For 9 crystals of space group R-3m that contain germanium, we calculated elastic constant C11, elastic constant C13 and elastic constant C12 with PBEsol, using the unnamed code. The results are given in the following table.

```
crystal      C11 (GPa)  C13 (GPa)  C12 (GPa)
Cs4HfGeCl12       19.9          6          7
Cs4ZrGeCl12       19.9          6          7
SiGe4            150.6         30         39
SiGe5N8          524.1         84        127
Cs4TiGeCl12       20.3          7          7
Si4Ge            176.5         41         50
TaSiGe2          156.8        127         61
GePb4             48.0         28         24
Si3Ge3N8         592.5         92        137
```

There is a general tendency for the elastic constant C13 to be higher in crystals whose elastic constant C12 is higher. Not every pair follows the rule. For SiGe5N8 the elastic constant C12 is 127 GPa and for TaSiGe2 it is 61 GPa, yet the elastic constant C13 of SiGe5N8 (84 GPa) is lower than that of TaSiGe2 (127 GPa). Averaged over the 5 crystals that contain silicon, the elastic constant C13 is 75 GPa. For the remaining crystals the average is 12 GPa.